Maximum atomic spin moment, degree of spin polarisation near the Fermi level and density of states near the Fermi level in crystals that contain selenium from calculations

For 9 crystals that contain selenium, the maximum atomic spin moment, degree of spin polarisation near the Fermi level and density of states near the Fermi level were calculated with LDA. The calculations were done in SIESTA. The table shows the results. Before these calculations, all structures were relaxed with PBEsol. Unlike the other values, the mean atomic mass is not a result of the calculations. It is taken from the formula.

| crystal | max. spin moment of an atom (μB) | degree of spin polarisation (%) | DOS within 0.2 eV of the Fermi level (states/eV per atom) | mean atomic mass (u) |
|---|---|---|---|---|
| VSe (rock salt) | 2.631 | 83.1 | 1.607 | 65.0 |
| VSe (wurtzite) | 2.902 | 80.9 | 0.736 | 65.0 |
| FeCu2SnSe4 (I-42m) | 3.135 | 47.2 | 0.470 | 77.2 |
| VSe (NiAs type) | 1.962 | 44.3 | 1.045 | 65.0 |
| KTiSe2 (R3m) | 0.738 | 31.2 | 0.573 | 61.2 |
| Cr3Se4 (C2/m) | 3.074 | 16.0 | 0.438 | 67.4 |
| CrCoTeSe (P3m1) | 3.102 | 13.7 | 0.970 | 79.4 |
| VWSe4 (Cmmm) | 0.308 | 9.7 | 0.824 | 91.8 |
| Ba2TiMnSe6 (P-3m1) | 2.709 | 8.6 | 0.345 | 85.1 |

The degree of spin polarisation near the Fermi level ranges from 8.6 % for Ba2TiMnSe6 to 83.1 % for VSe (rock salt). In most cases, a higher degree of spin polarisation near the Fermi level goes with a lower mean atomic mass. The trend does not hold for VSe (rock salt) and KTiSe2. VSe (rock salt) has a degree of spin polarisation near the Fermi level of 83.1 %, while KTiSe2 has 31.2 %. However, VSe (rock salt) has a mean atomic mass of 65.0 u, which is higher than the 61.2 u of KTiSe2. I split the table into two groups. The 4 crystals that contain vanadium have a mean degree of spin polarisation near the Fermi level of 54.5 %. For the rest, the mean is 23.3 %.